# Results for crystals that contain oxygen: volume per atom, band gap on the k-point mesh and formation energy

This table holds the calculated volume per atom, band gap on the k-point mesh and formation energy of 17 crystals that contain oxygen. The calculations were done in VASP 6.6.1 at the PBE+U level. A gap below 0.1 eV counts as zero.

\begin{tabular}{lrrrr}
\hline
crystal & structure & volume per atom (Å³) & gap on the k-point mesh (eV) & formation energy (eV/atom) \\
\hline
NiCuAgO2 & Pnma & 12.84 & 0.00 & -0.45 \\
InTlCo6O8 & I4/m & 13.05 & 0.40 & -1.16 \\
Co2NiO4 & Imma & 9.90 & 0.00 & -1.27 \\
Cr3Co4CuO12 & Im-3 & 9.33 & 0.00 & -1.34 \\
K2CoO2 & P2\_1/c & 19.89 & 2.19 & -1.45 \\
Na14Co2O9 & P-3 & 14.40 & 1.02 & -1.47 \\
Co2PbSb3O8 & Ama2 & 16.09 & 0.72 & -1.56 \\
Fe6Pb4O13 & Fmm2 & 18.67 & 2.00 & -1.56 \\
Li4Co3BiO8 & C2/m & 10.01 & 0.00 & -1.68 \\
Cs2Mn3O4 & C2/c & 18.79 & 1.60 & -1.77 \\
Rb2NiC2O6 & Fdd2 & 16.49 & 3.11 & -1.89 \\
TaCr3Ag2O8 & P6\_3mc & 12.14 & 1.66 & -2.04 \\
NaScMn2O4 & P4/nmm & 13.31 & 0.31 & -2.26 \\
Li5V8O16 & P-1 & 10.47 & 0.74 & -2.46 \\
Rb2Nb4Fe2O13 & C2/m & 15.07 & 1.45 & -2.68 \\
LiVOF2 & C2/c & 11.42 & 2.16 & -2.98 \\
Lu2MnO4 & P4/ncc & 13.10 & 0.96 & -3.31 \\
\hline
\end{tabular}

Crystals with a larger volume per atom mostly have a larger band gap on the k-point mesh as well. Co2PbSb3O8 and LiVOF2 go against this tendency. With a volume per atom of 16.09 Å³, Co2PbSb3O8 is above LiVOF2 (11.42 Å³), while the band gap on the k-point mesh of Co2PbSb3O8, 0.72 eV, is smaller than that of LiVOF2, 2.16 eV. The volume per atom is largest for K2CoO2 (19.89 Å³) and smallest for Cr3Co4CuO12 (9.33 Å³).